Summary of minimum direct gap, effective hole mass and effective electron mass in crystals of two elements

The table lists the minimum direct gap, effective hole mass and effective electron mass of 16 crystals of two elements, calculated with PW91 in FLEUR. Before these calculations, the crystal structures were relaxed with PBEsol. The mean atomic mass is not a calculated result but follows from the formula.

```
crystal             mean atomic mass (u)  minimum direct gap (eV)  hole mass (mₑ)  electron mass (mₑ)
BeO (wurtzite)                     12.51                     7.67            1.05               0.596
BiF3 (ReO3 type)                   66.49                     3.10            0.28               0.445
RbCl (rock salt)                   60.46                     5.08            1.71               0.426
CsF (rock salt)                    75.95                     5.79            1.84               0.408
BN (zinc blende)                   12.41                     8.88            0.52               0.387
Al2O3 (C2/m)                       20.39                     4.95            4.25               0.381
BeTe (zinc blende)                 68.31                     3.65            0.28               0.356
BeSe (zinc blende)                 43.99                     4.40            0.36               0.349
CsI (rock salt)                   129.91                     4.07            1.18               0.345
AlP (zinc blende)                  28.98                     3.25            0.35               0.326
CuCl (wurtzite)                    49.50                     0.71            0.91               0.231
ZnS (zinc blende)                  48.72                     2.19            0.37               0.176
ZnO (wurtzite)                     40.69                     0.84            0.46               0.151
CdTe (zinc blende)                120.00                     0.70            0.15               0.059
InP (zinc blende)                  72.90                     0.63            0.12               0.050
GaAs (zinc blende)                 72.32                     0.43            0.07               0.026
```

In this set, the effective electron mass is largest for BeO (0.596 mₑ) and smallest for GaAs (0.026 mₑ). Looking across the table, minimum direct gap and effective electron mass mostly move together, a larger minimum direct gap usually meaning a larger effective electron mass. Compare Al2O3 and BiF3: Al2O3 has the larger minimum direct gap, 4.95 eV against 3.10 eV, yet its effective electron mass of 0.381 mₑ is smaller than the 0.445 mₑ found for BiF3. For the 3 crystals that contain beryllium, the mean effective electron mass is 0.434 mₑ, compared with 0.262 mₑ for all other entries.